**Computed band gaps, crystals of three elements**

SIESTA 5.4.2 was used with PBE+D3 to calculate the band gaps of the 11 crystals of three elements tabulated below. The calculations use structures previously relaxed with a different method, PBE+D3(BJ). Please note that the mean atomic mass is fixed by the formula alone and is not one of the calculated quantities.

| crystal | structure | mean atomic mass (u) | band gap (eV) |
|---|---|---|---|
| AlB5N6 | P-62m | 13.76 | 3.7 |
| AlB3P4 | Imm2 | 22.91 | 0.6 |
| SiGeP2 | Cm | 40.67 | 0.4 |
| Al8Se5S3 | Pm | 44.18 | 1.2 |
| AlB3As4 | Imm2 | 44.89 | 0.5 |
| Bi2SeO5 | Aem2 | 72.12 | 2.7 |
| MgSbSe3 | R-3 | 76.60 | 0.9 |
| AlGaTe2 | P3m1 | 87.98 | 0.5 |
| BiSCl | Pnma | 92.16 | 1.8 |
| CaCdI4 | P2/m | 110.01 | 2.3 |
| Bi4Sb2Te9 | C2/m | 148.52 | 0.2 |

The band gap of a crystal here gives little indication of its mean atomic mass. The values of band gap span from 0.2 eV (Bi4Sb2Te9) up to 3.7 eV (AlB5N6). Measured band gaps are usually larger than those obtained with PBE+D3.